Calculated values of band gaps for crystals of two elements

The table lists the band gaps of 8 crystals of two elements, calculated with G0W0@LDA in ABINIT. Prior to these calculations, the structures were relaxed with rev-vdW-DF2. The mean atomic mass in the table was obtained from the chemical formula and was not a result of the calculations.

<table>
<tr><th>crystal</th><th>band gap (eV)</th><th>mean atomic mass (u)</th></tr>
<tr><td>BN (zinc blende)</td><td>6.22</td><td>12.41</td></tr>
<tr><td>BN (P-6m2)</td><td>5.80</td><td>12.41</td></tr>
<tr><td>GaN (P6_3/mmc)</td><td>2.51</td><td>41.87</td></tr>
<tr><td>WS2 (P6_3/mmc)</td><td>1.48</td><td>82.65</td></tr>
<tr><td>MoS2 (P6_3/mmc)</td><td>1.32</td><td>53.36</td></tr>
<tr><td>PtS2 (CdI2 type)</td><td>0.79</td><td>86.40</td></tr>
<tr><td>SnSe2 (CdI2 type)</td><td>0.78</td><td>92.22</td></tr>
<tr><td>GeTe (wurtzite)</td><td>0.54</td><td>100.11</td></tr>
</table>

The largest band gap in the set belonged to BN (zinc blende), at 6.22 eV, while GeTe had the smallest band gap, at 0.54 eV. When the crystals were compared pairwise, the one with the higher mean atomic mass usually had the smaller band gap. The trend was broken by WS2 and MoS2: although the mean atomic mass was higher for WS2 (82.65 u) than for MoS2 (53.36 u), the band gap of WS2 was larger, at 1.48 eV against 1.32 eV. Grouping the crystals showed that the 3 that contain nitrogen had an average band gap of 4.84 eV, while the remaining ones had an average of 0.98 eV.